Volume per atom, c-axis Drude plasma energy and basal-plane product of resistivity and mean free path for a set of crystals of space group P4/mmm that contain copper

We computed the volume per atom, c-axis Drude plasma energy and basal-plane product of resistivity and mean free path of 6 crystals of space group P4/mmm that contain copper with PBEsol in GPAW. The values are listed below.

| crystal | volume per atom (Å³) | c-axis Drude plasma energy (eV) | basal-plane product of resistivity and mean free path (×10⁻¹⁶ Ω m²) |
|---|---|---|---|
| Ta2CuW | 15.7 | 5.4 | 9.2 |
| TaCuIr2 | 14.2 | 3.3 | 24.2 |
| Ti2CuRu | 14.1 | 4.5 | 9.5 |
| CuIr | 12.9 | 6.3 | 4.0 |
| LiCu | 12.5 | 7.1 | 8.0 |
| CoCu | 11.0 | 6.4 | 6.1 |

The c-axis Drude plasma energy is highest for LiCu (7.1 eV) and lowest for TaCuIr2 (3.3 eV). In most cases, a higher c-axis Drude plasma energy goes together with a smaller basal-plane product of resistivity and mean free path. The trend does not hold for LiCu and CuIr. Although LiCu has the higher c-axis Drude plasma energy of the two (7.1 eV against 6.3 eV), its basal-plane product of resistivity and mean free path is larger than that of CuIr (8.0 ×10⁻¹⁶ Ω m² against 4.0 ×10⁻¹⁶ Ω m²).